The table below lists the volume per atom, minimum optical phonon frequency and shear modulus of 11 crystals of space group Pnma, all calculated with MACE-MPA-0+D3(BJ) in MACE.

```
crystal	volume per atom (Å³)	min. optical phonon at Γ (cm⁻¹)	shear modulus (GPa)
MgGeO3	9.32	-38	119.0
Al2GeO5	11.16	79	78.1
Lu3NbO7	12.68	34	75.1
ScTa3O9	11.25	14	74.0
Y3NbO7	13.42	32	69.6
Al2SnO5	11.84	-84	58.9
Li3NO4	9.18	94	37.3
Y2Se2O	21.44	29	30.4
LaLuSe3	26.43	29	27.9
Zn2BrN	18.07	-42	20.5
Sb2Te3	32.44	11	9.3
```

The highest shear modulus in the table belongs to MgGeO3 (119.0 GPa), while Sb2Te3 has the lowest (9.3 GPa). A higher shear modulus usually goes together with a smaller volume per atom in this table. A case that does not fit is that of Lu3NbO7 and Li3NO4. The shear modulus is 75.1 GPa for Lu3NbO7 and 37.3 GPa for Li3NO4, and the volume per atom is 12.68 Å³ and 9.18 Å³, so the crystal with the higher shear modulus here has the larger volume per atom.

By convention, the table gives imaginary phonon frequencies as negative values. When a structure has an imaginary frequency, it is not stable in that form.